Listed are 11 crystals of two elements together with their Drude plasma energy, mean nearest-neighbour distance and c-axis product of resistivity and mean free path. The values were calculated in the unnamed plane-wave code with PBEsol.

| crystal | structure | Drude plasma energy (eV) | mean nearest-neighbour distance (Å) | c-axis product of resistivity and mean free path (×10⁻¹⁶ Ω m²) |
|---|---|---|---|---|
| AgSn2 | R-3m | 8.27 | 2.8725 | 9.3 |
| ZnPt | WC type | 7.73 | 2.6254 | 7.1 |
| NiIr | R-3m | 7.54 | 2.5622 | 3.9 |
| TaW2 | CdI2 type | 7.40 | 2.7534 | 8.5 |
| In3Au2 | P-3m1 | 7.39 | 2.8041 | 11.6 |
| AgPd | P4/nmm | 6.14 | 2.7683 | 12.6 |
| NbAu2 | I4/mmm | 3.94 | 2.8164 | 13.3 |
| BaLi5 | P6/mmm | 3.40 | 3.1443 | 10.4 |
| Sc2Co | I4/mcm | 3.12 | 2.6738 | 20.1 |
| ZrTe | NiAs type | 2.69 | 2.8976 | 32.1 |
| TiGe | P6_3/mmc | 1.93 | 2.5003 | 31.1 |

Of all entries, the mean nearest-neighbour distance is largest for BaLi5 and smallest for TiGe, the values being 3.1443 Å and 2.5003 Å respectively. The values of the mean nearest-neighbour distance and of the c-axis product of resistivity and mean free path appear largely unrelated in the present selection. A similar mean nearest-neighbour distance does not imply a similar c-axis product of resistivity and mean free path: AgSn2 and ZrTe, at 2.8725 Å and 2.8976 Å, have c-axis product of resistivity and mean free path values of 9.3 ×10⁻¹⁶ Ω m² and 32.1 ×10⁻¹⁶ Ω m².